**Results for point defects in crystals that contain tantalum (change in volume per atom and gap between filled and empty levels)**

Here are 11 point defects in crystals that contain tantalum. For each I give the change in volume per atom and gap between filled and empty levels as I calculated them at the r2SCAN+D3(BJ)-ATM level with the unnamed plane-wave code.

| crystal | crystal structure | defect | change in volume (%) | gap between filled and empty levels (eV) |
|---|---|---|---|---|
| YTaO4 | P2/c | Sc-doped, cell of 24 atoms | -1.39 | 4.58 |
| Sr2TaAlO6 | Fm-3m | 16.7% S | 28.35 | 4.01 |
| LaTaO4 | Cmc2_1 | 12.5% Se | 12.68 | 2.28 |
| Ba2LaTaO6 | R-3 | N-doped, cell of 30 atoms | 0.60 | 1.05 |
| CaTa4O11 | P6_322 | Zr-doped, cell of 32 atoms | 2.20 | 0.55 |
| Ca2Ta2O7 | Fd-3m | P-doped, cell of 44 atoms | 3.11 | 0.48 |
| LiTaO3 | R3c | 25% Ga | -0.55 | 0.17 |
| Mg2TaN3 | C2/m | Mo-doped, cell of 36 atoms | 0.06 | 0.09 |
| Ta2O5 | Cmmm | Y-doped, cell of 28 atoms | 2.38 | 0.00 |
| TaAs | I4_1md | Hf-doped, cell of 36 atoms | 0.57 | 0.00 |
| ScTaO4 | Pnc2 | Zr-doped, cell of 24 atoms | 0.62 | 0.00 |

Sr2TaAlO6 with 16.7% S comes out on top in change in volume per atom at 28.35 %, while Sc-doped YTaO4 sits at the bottom with -1.39 %. Change in volume per atom and gap between filled and empty levels don't seem to be connected here in any obvious way.